In the table, 14 crystals that contain oxygen are given with their volume per atom and density, which were obtained from PET-OMat-S calculations in UPET. The mean atomic mass is not a calculated result but follows from the formula.

\begin{tabular}{lrrr}
\hline
crystal & volume per atom (Å³) & mean atomic mass (u) & density (g/cm³) \\
\hline
SiGe3O8 (P2/m) & 9.3 & 31 & 5.554 \\
TiVO3 (R3c) & 10.9 & 29 & 4.460 \\
MgAlInO4 (R3m) & 11.5 & 33 & 4.734 \\
HfTiO4 (P-42\_1m) & 11.7 & 48 & 6.872 \\
LaV2AgO6 (P4/mmm) & 11.8 & 44 & 6.267 \\
LiNbWO6 (R3) & 12.2 & 42 & 5.730 \\
Nb2WO8 (Cmmm) & 12.4 & 45 & 6.053 \\
MgCd3O4 (Pm-3m) & 12.9 & 53 & 6.837 \\
BaCuB2O5 (C2) & 13.7 & 34 & 4.066 \\
Ag3BO3 (R32) & 13.9 & 55 & 6.504 \\
NbV3O10 (Amm2) & 15.5 & 29 & 3.111 \\
SiO2 (Pna2\_1) & 15.5 & 20 & 2.143 \\
GeO2 (P6\_222) & 16.8 & 35 & 3.449 \\
MnHgPb2O4 (P4/mmm) & 18.6 & 92 & 8.205 \\
\hline
\end{tabular}

No clear relation between volume per atom and mean atomic mass is seen in this table.